The table below lists the mean nearest-neighbour distance, effective electron mass and band gap of 8 crystals of space group C2/m that contain oxygen, all of which I calculated with WC in SIESTA 5.4.2.

```
crystal    mean nearest-neighbour distance (Å)  electron mass (mₑ)  band gap (eV)
ScAlIn2O6                                1.965                 0.3            1.5
ScAlGa2O6                                1.865                 0.3            1.7
In4SiO8                                  1.983                 0.2            0.9
Ba2LaSbO6                                2.204                 0.5            3.4
La2ScAlO6                                2.025                 0.9            3.9
KTlO                                     2.472                 0.4            1.1
MgSiO3                                   1.785                 0.4            4.3
Y2ScAlO6                                 1.986                 0.9            4.2
```

The band gap ranges from 0.9 eV for In4SiO8 to 4.3 eV for MgSiO3. Where one crystal has a larger band gap than another, its effective electron mass is usually larger too. Compare ScAlGa2O6 and KTlO. Although the band gap of ScAlGa2O6 (1.7 eV) is larger than that of KTlO (1.1 eV), the effective electron mass of ScAlGa2O6 (0.3 mₑ) is smaller than that of KTlO (0.4 mₑ). MgSiO3 and La2ScAlO6 depart from the tendency as well. Although MgSiO3 has the larger band gap of the two (4.3 eV versus 3.9 eV), its effective electron mass (0.4 mₑ) is smaller than that of La2ScAlO6 (0.9 mₑ).